### Surface energy and mean nearest-neighbour distance for a set of films that contain titanium

The following table gathers calculated surface energy and mean nearest-neighbour distance for 9 films that contain titanium. The calculations were performed in UPET at the PET-MAD-S 1.6 level.

| crystal | crystal structure | film | surface energy (J/m²) | mean nearest-neighbour distance (Å) |
|---|---|---|---|---|
| TiW5(010) | Cmmm | 20.2 Å | 3.49 | 2.706 |
| TiO2(100) | P2_1/c | 9.4 Å | 1.32 | 1.854 |
| HfTiSi2(100) | Pmn2_1 | 3.7 Å | 1.98 | 2.515 |
| TiSiGe(001) | C2/c | 8.6 Å | 1.68 | 2.516 |
| ZrTiN2(110) | P4/mmm | 11.1 Å | 1.34 | 2.157 |
| TiSnO4(100) | I-4m2 | 7.8 Å | 0.85 | 1.914 |
| TiVS2(010) | Pmc2_1 | 17.4 Å | 1.73 | 2.349 |
| TiVCN(110) | P4/mmm | 10.4 Å | 1.36 | 2.031 |
| TiSi(100) | Cmmm | 10.9 Å | 1.73 | 2.603 |

On the whole, crystals with a higher surface energy also have a larger mean nearest-neighbour distance, though the tendency is not without exceptions. The tendency does not hold for HfTiSi2(100) and TiSi(100). Although the surface energy of HfTiSi2(100) is higher (1.98 J/m² as against 1.73 J/m²), its mean nearest-neighbour distance of 2.515 Å is smaller than the 2.603 Å of TiSi(100).